Calculated band gap and ionisation energy for films that contain cadmium

We look at 10 films that contain cadmium in this table. The band gap and ionisation energy were calculated with r2SCAN+D3(BJ), using VASP 6.6.1. The crystal structures were relaxed beforehand with a different method, PBE.

```
crystal          crystal structure                    film  band gap (eV)  ionisation energy (eV)
BaCdSbF(100)                P4/nmm                   7.0 Å           0.64                    3.35
CdHg4Se5(100)                I-4m2                   6.6 Å           0.93                    5.57
CdHgTeSe(11-20)                  –  9 Å, Te at the surface           1.46                    5.63
HgCdSe2(11-20)                   –  9 Å, Se at the surface           1.35                    5.93
CdHgSeS(11-20)                   –   9 Å, S at the surface           1.42                    5.96
MgCd4Se5(11-20)                R3m                   4.4 Å           2.45                    6.14
ZnCd2S3(100)                 I-4m2                   8.1 Å           2.18                    6.23
CdS(11-20)               NiAs type                   7.6 Å           1.99                    6.51
CdSnO3(001)                   Pnma                  11.1 Å           1.07                    6.89
CdSO4(100)                  Pmn2_1                  13.2 Å           3.39                    8.01
```

The ionisation energy spans a range from 3.35 eV for BaCdSbF(100) to 8.01 eV for CdSO4(100). Compare the band gap with the ionisation energy. On the whole, a larger band gap comes with a higher ionisation energy. Compare CdHgTeSe(11-20) with CdSnO3(001). The band gap is 1.46 eV for CdHgTeSe(11-20) and 1.07 eV for CdSnO3(001). By the tendency, you would expect the opposite of what we find: the ionisation energy of CdHgTeSe(11-20) is lower, 5.63 eV against 6.89 eV. The 4 crystals that contain sulfur have a mean ionisation energy of 6.68 eV. For the others the mean is 5.58 eV.